Here we look at 6 point defects in crystals that contain tellurium. Their maximum shift of a host atom, maximum atomic spin moment and defect formation energy, as listed below, are results of calculations with PBE, performed in the unnamed code.

```
crystal,crystal structure,defect,max. shift of a host atom (Å),max. spin moment of an atom (μB),defect formation energy (eV)
Li4Nb3Mn3Te2O16,Cm,"Li vacancy (site 1 of 4), cell of 27 atoms",0.197,3.94,2.034
Cs2MnTe2,Ibam,"H interstitial, cell of 31 atoms",0.304,4.11,0.781
CrAgTe2,R3m,"Te-on-Cr antisite, cell of 28 atoms",0.368,3.11,1.399
K5Te3,I4/m,"K vacancy (6-fold site), cell of 31 atoms",0.648,0.17,1.601
MnTe,NiAs type,"Te interstitial, cell of 37 atoms",1.016,3.98,3.257
FeTe2,Pnnm,"Te interstitial, cell of 25 atoms",2.449,0.37,6.308
```

There is a general tendency for the maximum shift of a host atom to be larger where the defect formation energy is higher. The trend does not hold for the Li vacancy in Li4Nb3Mn3Te2O16 and the Te-on-Cr antisite in CrAgTe2. Although the defect formation energy of the Li vacancy in Li4Nb3Mn3Te2O16 is higher (2.034 eV compared with 1.399 eV), its maximum shift of a host atom of 0.197 Å is smaller than the 0.368 Å of the Te-on-Cr antisite in CrAgTe2. Among these crystals, the maximum shift of a host atom is largest for the Te interstitial in FeTe2 and smallest for the Li vacancy in Li4Nb3Mn3Te2O16, with values of 2.449 Å and 0.197 Å respectively.

In what follows, the defects carry no charge. Their energies assume that atoms are exchanged with the pure elements.